## Table of transverse speed of sound and elastic constant C44 for crystals that contain chromium

The following table gives transverse speed of sound and elastic constant C44 for 8 crystals that contain chromium, as calculated by UPET 0.3.1 at the PET-OMat-S level.

```
crystal,transverse speed of sound (km/s),C44 (GPa)
VCrTe3 (R-3),1.9,32.8
Cr5AlSi4 (P4/mmm),2.5,33.9
ZrTi6CrC4 (P-6m2),3.0,37.1
Hf2CrMoN4 (P4mm),3.1,59.0
Cr2AlN (P6_3/mmc),3.5,94.5
TiCrN (P3m1),3.9,46.8
ZrCrN2 (P4/mmm),4.4,101.2
ZrCrCN (P4/mmm),4.6,118.3
```

- Elastic constant C44 ranges from 32.8 GPa for VCrTe3 to 118.3 GPa for ZrCrCN.
- Crystals with a higher transverse speed of sound tend to have a higher elastic constant C44.
- TiCrN and Hf2CrMoN4 do not follow this tendency. The transverse speed of sound of TiCrN is higher (3.9 km/s vs. 3.1 km/s), yet its elastic constant C44 is lower than that of Hf2CrMoN4 (46.8 GPa vs. 59.0 GPa).
- The 5 crystals that contain nitrogen have a mean elastic constant C44 of 84.0 GPa. For the others, the mean is 34.6 GPa.